**Crystals that contain cobalt: volume per atom, formation energy and density of states near the Fermi level**

For 13 crystals that contain cobalt, volume per atom, formation energy and density of states near the Fermi level were calculated with PBEsol using VASP. The results are listed below.

```
crystal       structure  volume per atom (Å³)  formation energy (eV/atom)  DOS within 0.2 eV of the Fermi level (states/eV per atom)
FeCo3B4              Cm                  7.60                       -0.45                                                       0.47
AlCo2Ni          P2_1/m                 11.08                       -0.21                                                       0.89
TiAlCoNi           P4mm                 12.27                       -0.54                                                       0.93
Al5CoCuIrRu2         Pm                 12.82                       -0.66                                                       0.32
V2Co3Si4          P-3m1                 12.94                       -0.39                                                       0.37
CoPtSiGe             Pm                 13.69                       -0.57                                                       0.26
Ti3Al2Co2          C2/m                 13.73                       -0.37                                                       0.89
Al2CoCu3           R-3m                 14.30                        0.21                                                       0.78
CoIr2Si6         I4/mmm                 14.32                       -0.56                                                       0.35
CoCuAgSn           Pmm2                 14.62                        0.07                                                       0.46
Al6CoCu2          P-3m1                 15.41                       -0.22                                                       0.39
Zr2Ti2CoPt         C2/m                 16.52                       -0.57                                                       0.95
BaCoNiAs2         I-4m2                 19.26                       -0.64                                                       0.96
```

At the top of the volume per atom range is BaCoNiAs2 with 19.26 Å³. At the bottom is FeCo3B4 with 7.60 Å³. Volume per atom does not follow density of states near the Fermi level in any clear way across this table.